VASP calculations with PBE provided the formation energy, density and mean nearest-neighbour distance of the 14 crystals that contain boron in the table.

| crystal | structure | formation energy (eV/atom) | density (g/cm³) | mean nearest-neighbour distance (Å) |
|---|---|---|---|---|
| YAl4BN6 | P3m1 | -1.055 | 3.7 | 1.853 |
| TiNbB4 | Immm | -0.892 | 5.7 | 1.986 |
| ScTiIr6B | F-43m | -0.736 | 16.3 | 2.242 |
| Hf6AlBSb | P-6 | -0.436 | 11.7 | 2.727 |
| CrMoB4 | P-6m2 | -0.422 | 6.2 | 1.898 |
| B6P | R-3m | -0.295 | 2.6 | 1.769 |
| Al2B3P5 | R3m | -0.225 | 2.6 | 2.053 |
| B2AsN | C2/m | -0.065 | 4.0 | 1.636 |
| B5As2P2N | R3m | -0.063 | 4.0 | 1.882 |
| In4BSb5 | Cm | 0.086 | 5.6 | 2.646 |
| AlB3Sb2P2 | Amm2 | 0.184 | 4.4 | 2.136 |
| B8BiSb3As4 | I-4m2 | 0.307 | 6.1 | 2.165 |
| InB3Sb4 | Pmm2 | 0.432 | 6.0 | 2.375 |
| Cd3Pb3B2C2 | P-6m2 | 1.158 | 8.3 | 2.430 |

- Where the density is higher, the mean nearest-neighbour distance is mostly larger too.
- Although CrMoB4 has a higher density than In4BSb5 (6.2 g/cm³ and 5.6 g/cm³), its mean nearest-neighbour distance of 1.898 Å is smaller than the 2.646 Å of In4BSb5.
- TiNbB4 and In4BSb5 differ little in density, 5.7 g/cm³ compared with 5.6 g/cm³, but considerably in mean nearest-neighbour distance, 1.986 Å compared with 2.646 Å.
- Among the crystals, the 4 that contain phosphorus average 3.4 g/cm³ in density, against 7.4 g/cm³ for the remainder.